## Crystals that contain germanium: volume per atom, density of states near the Fermi level and shear modulus

For 9 crystals that contain germanium, the table gives the volume per atom, density of states near the Fermi level and shear modulus as calculated with rVV10 in the unnamed plane-wave code.

| crystal | structure | volume per atom (Å³) | DOS within 0.2 eV of the Fermi level (states/eV per atom) | shear modulus (GPa) |
|---|---|---|---|---|
| CdGeS2 | P4/mmm | 20.96 | 0.1 | 36.53 |
| Ge2Sb2Te5 | P-3m1 | 31.60 | 0.1 | 25.06 |
| GeSe2 | CdI2 type | 23.54 | 0.4 | 12.34 |
| In2Ge2Te5 | P-3m1 | 30.80 | 0.3 | 15.12 |
| MnGeTe3 | R-3 | 28.48 | 0.5 | 13.98 |
| GeSe | NiAs type | 24.16 | 0.1 | 29.88 |
| GeSeS | P2/m | 22.12 | 0.2 | 18.30 |
| In2Ge2S5 | P-3m1 | 22.76 | 0.2 | 18.74 |
| GePbSe3 | P3m1 | 26.17 | 0.4 | 8.85 |

Most crystals that have a higher shear modulus show a lower density of states near the Fermi level. Compare MnGeTe3 with GePbSe3: MnGeTe3 has the higher shear modulus, 13.98 GPa against 8.85 GPa, while its density of states near the Fermi level of 0.5 states/eV per atom is higher than the 0.4 states/eV per atom of GePbSe3. Of all crystals in the table, CdGeS2 has the highest shear modulus (36.53 GPa) and GePbSe3 the lowest (8.85 GPa).